In this exercise we look at 21 crystals of four elements. Their volume per atom and Young's modulus were calculated with PET-OMat-S, using UPET, and are listed in the table. The mean atomic mass follows from the chemical formula alone and did not need any calculation.

| crystal | structure | mean atomic mass (u) | volume per atom (Å³) | Young's modulus (GPa) |
|---|---|---|---|---|
| Al2GaIn3As6 | Pm | 76.47 | 26.51 | 76.8 |
| Al2In3As3P2 | R3m | 68.51 | 25.85 | 79.6 |
| Ga4SbAs2P | Pc | 72.68 | 24.44 | 93.2 |
| Mg2Cu4Te3S3 | P3m1 | 65.15 | 23.25 | 28.8 |
| Al3CuAs2Se2 | P-4m2 | 56.53 | 22.84 | 87.0 |
| Al2Ga4As5N | Pm | 60.12 | 21.03 | 102.4 |
| Be2SiGeAs4 | I-4 | 52.30 | 19.83 | 126.7 |
| ZrHf3Pt4Ge4 | P-43m | 141.46 | 19.68 | 150.4 |
| AlGa2As2N | Pm | 55.05 | 18.74 | 118.7 |
| Sr2MnHgO4 | P4/mmm | 61.85 | 17.71 | 56.5 |
| HfTaSiGe | P2_1/m | 115.04 | 16.95 | 145.2 |
| V2MnCoSb2 | R3m | 76.55 | 16.49 | 155.2 |
| AlCoAgAs | Pm | 67.18 | 15.66 | 85.4 |
| Ni2PdRuGe4 | Pm | 76.92 | 14.83 | 122.4 |
| Ba2ScTaO6 | P4/mmm | 59.66 | 14.41 | 224.5 |
| Hf2CoNi3Si4 | P-4m2 | 70.43 | 13.48 | 194.7 |
| Al2GaIn2N5 | Imm2 | 42.34 | 12.84 | 216.8 |
| TiAlBi2O6 | R3 | 58.88 | 12.16 | 113.9 |
| Fe5Co3NiPt | Amm2 | 70.98 | 11.82 | 133.8 |
| TiTa2IrO8 | Imm2 | 60.83 | 11.56 | 237.1 |
| HfTaNb2N4 | C2/m | 75.16 | 11.21 | 294.6 |

Looking at the Young's modulus column, the highest value belongs to HfTaNb2N4 (294.6 GPa) and the lowest to Mg2Cu4Te3S3 (28.8 GPa). On the whole, the Young's modulus is lower where the volume per atom is larger. The tendency does not hold for Be2SiGeAs4 and AlCoAgAs: Be2SiGeAs4 has the larger volume per atom, 19.83 Å³ against 15.66 Å³, but a higher Young's modulus, 126.7 GPa against 85.4 GPa. Another case to look at is ZrHf3Pt4Ge4 compared with TiAlBi2O6. Although ZrHf3Pt4Ge4 has the larger volume per atom of the two, at 19.68 Å³ against 12.16 Å³, its Young's modulus is higher: 150.4 GPa for ZrHf3Pt4Ge4, 113.9 GPa for TiAlBi2O6. A mean Young's modulus of 225.3 GPa is found for the 4 crystals that contain tantalum, and one of 114.3 GPa for the others.